### A table of crystals that contain zinc: mean nearest-neighbour distance and shear modulus

The table brings together 6 crystals that contain zinc and their mean nearest-neighbour distance and shear modulus, every figure the result of a calculation with BEEF-vdW, run in VASP.

```
crystal              mean nearest-neighbour distance (Å)  shear modulus (GPa)
TiZn2GeO6 (R3)                                    1.9176                83.46
TiZnCu2Se2S2 (Fmm2)                               2.3545                19.71
MgZn3C4N8 (R-3m)                                  1.4783                33.13
Zn3GaN4 (P-43m)                                   1.9748                41.70
Mg3ZnSi2 (Pn-3m)                                  2.7109                37.82
ZnFeCo2 (Heusler)                                 2.4796                66.69
```

The mean nearest-neighbour distance and the shear modulus show no clear relation to each other here. The mean nearest-neighbour distance spans the range from 1.4783 Å for MgZn3C4N8 to 2.7109 Å for Mg3ZnSi2.